# Distance to the site's neighbours, change in volume per atom and density of states near the Fermi level of point defects in crystals that contain tantalum from calculation

For 9 point defects in crystals that contain tantalum, the distance to the site's neighbours, change in volume per atom and density of states near the Fermi level given below were calculated with PBE using VASP.

```
crystal    crystal structure                      defect  mean distance to neighbours (Å)  change in volume (%)  DOS within 0.4 eV of the Fermi level (states/eV per atom)
Ta3Al5                  Pmmm                       5% Sn                             2.94                  1.26                                                        0.5
Ta                       bcc                    3.12% Hf                             2.93                  0.64                                                        1.3
TaWMo2               Heusler  Mn-doped, cell of 32 atoms                             2.74                 -0.86                                                        0.5
Ti3TaSi8                Amm2                    6.25% Sb                             2.73                  3.45                                                        0.4
Ta3Ga2                P4/mbm                      25% Si                             2.63                 -1.37                                                        0.3
TaNbC2                 P-3m1                    16.7% Zr                             2.32                  1.17                                                        0.3
TaWN2                  P-6m2                     12.5% O                             2.30                  1.46                                                        0.4
TaC              zinc blende   N-doped, cell of 32 atoms                             2.08                 -0.38                                                        0.4
Ba2HfTaO6             P4/mmm                     8.33% N                             2.01                  0.16                                                        0.1
```

Ta3Al5 with 5% Sn has the largest distance to the site's neighbours in the table, 2.94 Å, and Ba2HfTaO6 with 8.33% N the smallest, 2.01 Å. Crystals with a larger distance to the site's neighbours mostly have a higher density of states near the Fermi level as well.

The tendency does not hold for Ta3Ga2 with 25% Si and N-doped TaC. Although Ta3Ga2 with 25% Si has the larger distance to the site's neighbours, 2.63 Å compared with 2.08 Å, its density of states near the Fermi level of 0.3 states/eV per atom is lower than the 0.4 states/eV per atom of N-doped TaC. The distance to the site's neighbours is 2.94 Å for Ta3Al5 with 5% Sn and 2.93 Å for Ta with 3.12% Hf, nearly the same. The density of states near the Fermi level, however, is 0.5 states/eV per atom for Ta3Al5 with 5% Sn and 1.3 states/eV per atom for Ta with 3.12% Hf.